**Computed density of states near the Fermi level and maximum atomic spin moment of selected point defects in crystals that contain cobalt**

Calculated values of density of states near the Fermi level and maximum atomic spin moment for 14 point defects in crystals that contain cobalt follow. Method: PBEsol. Program: GPAW. The crystal structures were relaxed beforehand with PBE.

```
crystal    crystal structure                                            defect  DOS within 0.4 eV of the Fermi level (states/eV per atom)  max. spin moment of an atom (μB)
CoAs                    Pnma                        Sn-doped, cell of 32 atoms                                                      0.595                             0.234
Ti4Co7Ge6              Im-3m                                          14.3% Au                                                      0.786                             0.456
BaCo2As2              I4/mmm                                            25% Zn                                                      0.801                             0.658
Co2B                  I4/mcm                                             25% C                                                      1.040                             1.024
VCo2Sn               Heusler                        Pb-doped, cell of 32 atoms                                                      0.931                             1.041
YCo4Si                 P-6m2                                            25% Bi                                                      1.192                             1.491
Al2Co                  P-3m1                                          12.5% Zn                                                      0.699                             1.508
FeCo2Sn3                Pmma                                          16.7% Ge                                                      0.877                             1.613
CoNiRu                  P3m1                                            25% Au                                                      1.404                             1.751
Co2Pd              CdI2 type                                            25% Zn                                                      1.031                             1.851
CoIr                  P4/nmm                                            25% Mn                                                      1.276                             2.436
Fe7Co                  Im-3m                        Au-doped, cell of 32 atoms                                                      0.839                             2.446
Co5Pd                  P-6m2                                            20% Fe                                                      1.012                             2.654
FeCoSi                 P-3m1  25% Ga, −1.2% biaxial strain in the (0001) plane                                                      0.675                             2.688
```

No trend links the maximum atomic spin moment to the density of states near the Fermi level among the listed crystals. Although CoIr with 25% Mn and Au-doped Fe7Co are close in maximum atomic spin moment (2.436 μB and 2.446 μB), the density of states near the Fermi level of CoIr with 25% Mn is 1.276 states/eV per atom and that of Au-doped Fe7Co is 0.839 states/eV per atom.